Computed minimum direct gaps for a set of crystals that contain gallium

This section turns to 17 crystals that contain gallium, whose minimum direct gaps were computed with r2SCAN as implemented in GPAW and are listed in the table that follows. Before these calculations were carried out, the crystal structures had been relaxed with a different method, PBEsol. It should be kept in mind that the mean atomic mass is determined by the formula and is not an outcome of the calculations.

| crystal | mean atomic mass (u) | minimum direct gap (eV) |
|---|---|---|
| ScGaO3 (R32) | 32.5 | 4.604 |
| ScAlGaInO6 (Cm) | 35.2 | 3.659 |
| ScAl2GaN4 (P3m1) | 28.1 | 3.518 |
| GaAlN2 (R3m) | 31.2 | 3.357 |
| Al2Ga5BiO12 (R3) | 40.2 | 3.062 |
| Ga3AlN4 (P3m1) | 36.5 | 2.963 |
| YAlGa2N4 (Pm) | 38.9 | 2.344 |
| YScGaN3 (Imm2) | 40.9 | 2.074 |
| Al4GaP5 (Imm2) | 33.3 | 1.962 |
| Cs2Ga2Br3Cl3 (Fmm2) | 75.1 | 1.793 |
| Ga2AsP (R3m) | 61.3 | 1.514 |
| ScGaN2 (P-3m1) | 35.7 | 1.438 |
| AlGa2As3 (Imm2) | 65.2 | 1.432 |
| Al2Ga2Sb3As (P-4m2) | 79.2 | 1.024 |
| YScGaN3 (Cmmm) | 40.9 | 0.993 |
| Al2Ga2Sb3P (P-4m2) | 73.7 | 0.956 |
| GaIn2AsP2 (I-4m2) | 72.7 | 0.906 |

The mean atomic mass and the minimum direct gap tend to run in opposite directions here: a higher mean atomic mass usually goes together with a smaller minimum direct gap. An exception can be seen in Cs2Ga2Br3Cl3 compared with YScGaN3 (Cmmm), since Cs2Ga2Br3Cl3 has a higher mean atomic mass (75.1 u as opposed to 40.9 u) but a larger minimum direct gap (1.793 eV as opposed to 0.993 eV). For the 3 crystals that contain oxygen, the minimum direct gap averages 3.775 eV, whereas for the remaining crystals it averages 1.877 eV. Of all the crystals listed, ScGaO3 shows the largest minimum direct gap (4.604 eV), while the smallest minimum direct gap belongs to GaIn2AsP2 (0.906 eV).